Crystals of space group Pbca and their calculated lattice parameter a and density

For 10 crystals of space group Pbca, the table gives the lattice parameter a and density as obtained from PET-OMAD-S calculations carried out with UPET 0.3.1. The mean atomic mass is simply obtained from the formula, whereas the other values come from the calculations.

```
crystal  mean atomic mass (u)  a (Å)  density (g/cm³)
ZnSb                    93.57  6.137              6.5
GeO2                    34.88  5.007              5.9
PdS2                    56.85  5.461              5.1
TiO2                    26.62  5.114              4.2
ZnBi                   137.18  6.326              8.7
NbO2                    41.63  5.220              6.0
HfO2                    70.16  5.134             10.3
CdAs                    93.67  5.955              6.7
WO2                     71.95  4.713             10.9
AuSn2                  144.80  6.895             10.1
```

As a rule, though not always, a crystal with a higher density also has a higher mean atomic mass. The trend does not hold for HfO2 and CdAs. With 10.3 g/cm³, HfO2 has the higher density (against 6.7 g/cm³ for CdAs), but its mean atomic mass is lower: 70.16 u against 93.67 u. For CdAs the mean atomic mass is the larger, yet its density is the lower. This follows from the room its atoms occupy, with a volume per atom of 23.31 Å³ compared with 11.35 Å³ for HfO2. Dividing mass by volume, the larger volume outweighs the larger mass. The density ranges from 4.2 g/cm³ for TiO2 to 10.9 g/cm³ for WO2. HfO2 and AuSn2 have nearly the same density (10.3 g/cm³ and 10.1 g/cm³), but clearly different values of mean atomic mass, 70.16 u and 144.80 u.